## Density, volume per atom and minimum direct gap in crystals of space group R3 that contain oxygen

This table covers 8 crystals of space group R3 that contain oxygen. Its columns hold the density, volume per atom and minimum direct gap, which we obtain from PBE calculations in the unnamed code. As a rule, PBE slightly overestimates volumes, which makes the densities slightly too low.

```
crystal    density (g/cm³)  volume per atom (Å³)  minimum direct gap (eV)
GaIn2BiO6             7.66                 13.10                     2.42
Cd2SiSnO6             6.43                 12.08                     1.55
Sc3GaO6               4.37                 11.43                     4.35
Lu2AlGaO6             8.15                 11.05                     4.17
LaAl3O6               5.08                 10.33                     4.61
YAl3O6                4.46                  9.89                     4.95
LiNbSbHO6             5.35                  9.88                     2.93
ScAl3O6               3.89                  9.47                     5.20
```

The minimum direct gap and the density mostly move in opposite directions in this table. Compare Lu2AlGaO6 and Cd2SiSnO6. The minimum direct gap of Lu2AlGaO6 is larger, 4.17 eV against 1.55 eV, but its density is higher: 8.15 g/cm³ against 6.43 g/cm³.